Results for crystals of four elements: density, mean nearest-neighbour distance and density of states near the Fermi level

The density, mean nearest-neighbour distance and density of states near the Fermi level shown here for 10 crystals of four elements come from PBEsol calculations run in GPAW 26.7.0.

| crystal | density (g/cm³) | mean nearest-neighbour distance (Å) | DOS within 0.2 eV of the Fermi level (states/eV per atom) |
|---|---|---|---|
| HfTaSnC (P3m1) | 10.689 | 2.38 | 0.6 |
| Ti2Cu5AgW2 (P4mm) | 10.618 | 2.58 | 0.5 |
| Zn2AuIrGe2 (R3m) | 10.463 | 2.53 | 0.4 |
| FeCo2NiB4 (Amm2) | 7.422 | 1.95 | 0.4 |
| HfTiTaSi6 (P2) | 7.229 | 2.58 | 0.3 |
| AlAuSeS (Pmn2_1) | 7.221 | 2.47 | 0.2 |
| Sr2CrWO6 (Fm-3m) | 7.141 | 2.11 | 0.1 |
| CuAgB2C2 (P-3m1) | 6.224 | 1.91 | 0.2 |
| MnCu2SnTe4 (I-42m) | 5.998 | 2.59 | 0.3 |
| Li4SiSnP4 (Amm2) | 2.749 | 2.40 | 0.2 |

Of all entries, HfTaSnC has the highest density, at 10.689 g/cm³, and Li4SiSnP4 the lowest, at 2.749 g/cm³. As a rule, a higher density of states near the Fermi level goes with a higher density in this table, though not in every case. Compared with AlAuSeS, MnCu2SnTe4 has the higher density of states near the Fermi level (0.3 states/eV per atom against 0.2 states/eV per atom), yet its density, at 5.998 g/cm³ against 7.221 g/cm³, is lower. A further exception is Li4SiSnP4: its density of states near the Fermi level of 0.2 states/eV per atom is higher than the 0.1 states/eV per atom of Sr2CrWO6, yet its density, 2.749 g/cm³, is lower than that of Sr2CrWO6 (7.141 g/cm³).